In the following table I have gathered the degree of spin polarisation near the Fermi level and Fermi velocity of 21 crystals that contain copper, which were obtained from WC calculations carried out in FLEUR. These calculations start from crystal structures which had been relaxed with PBEsol beforehand.

| crystal | structure | degree of spin polarisation (%) | mean Fermi velocity (×10⁵ m/s) |
|---|---|---|---|
| ErCuSn | half-Heusler | 94.76 | 0.358 |
| TiTaCu2 | P4/mmm | 4.39 | 2.143 |
| CoCuAgBi | P3m1 | 35.97 | 2.477 |
| CoCuRu2 | Pmm2 | 22.17 | 2.512 |
| AlCoCuIr | I-4m2 | 38.66 | 2.541 |
| Co2NiCu | I4/mmm | 71.58 | 2.660 |
| CoCuAu2 | C2/m | 71.60 | 2.672 |
| Fe2CoCu | Pmmm | 26.97 | 2.705 |
| FeCoCu | P3m1 | 29.89 | 2.711 |
| Co3Cu | P-6m2 | 64.30 | 2.762 |
| Co3Cu | P4/mmm | 70.39 | 2.868 |
| NiCu | P4/mmm | 58.08 | 2.919 |
| Co2NiCu | R3m | 59.10 | 3.292 |
| CuIr | CsCl type | 1.83 | 3.298 |
| CoCu | P4/nmm | 59.81 | 3.365 |
| CoCu2 | I4/mmm | 59.91 | 3.577 |
| FeCuPt2 | P4/mmm | 58.33 | 3.671 |
| AlCoCu2 | R-3m | 45.49 | 3.708 |
| CoCuPt | P3m1 | 62.02 | 3.731 |
| CoCuAgSn | F-43m | 28.72 | 4.583 |
| Al2CoCu | P4/mmm | 2.52 | 4.637 |

There is no clear link between the degree of spin polarisation near the Fermi level and the Fermi velocity in the data collected here. At 94.76 %, the degree of spin polarisation near the Fermi level of ErCuSn is the highest in the table, whereas CuIr has the lowest degree of spin polarisation near the Fermi level, with 1.83 %.